## Table of band gap and formation energy for crystals that contain cadmium

Ran 8 crystals that contain cadmium in GPAW 26.7.0 with r2SCAN. The table lists the resulting band gap and formation energy.

```
crystal          structure  band gap (eV)  formation energy (eV/atom)
Mg5CdTe6                Cm            2.6                      -0.976
Cs2CdPbBr3Cl3         Pmmm            1.5                      -1.682
ZnCd3Te4                Pm            1.2                      -0.553
Zn4Be2Cd3Hg3S12         Cm            1.2                      -0.737
Cd8TeSe3S4            P3m1            0.3                      -0.743
Ca3Cd8               Im-3m            0.0                      -0.262
CdP2                  Pa-3            0.0                       0.135
CdGe2SnP4              I-4            0.0                       0.052
```

The formation energy of CdP2 is the highest here, 0.135 eV/atom. That of Cs2CdPbBr3Cl3 is the lowest, -1.682 eV/atom. Where the formation energy is higher, the band gap is mostly smaller. One case that does not fit: ZnCd3Te4 against Cd8TeSe3S4. The formation energy of ZnCd3Te4 is higher (-0.553 eV/atom against -0.743 eV/atom). Its band gap is larger (1.2 eV against 0.3 eV).

These calculations do not show whether all of these crystals can be made. Some exist only on paper.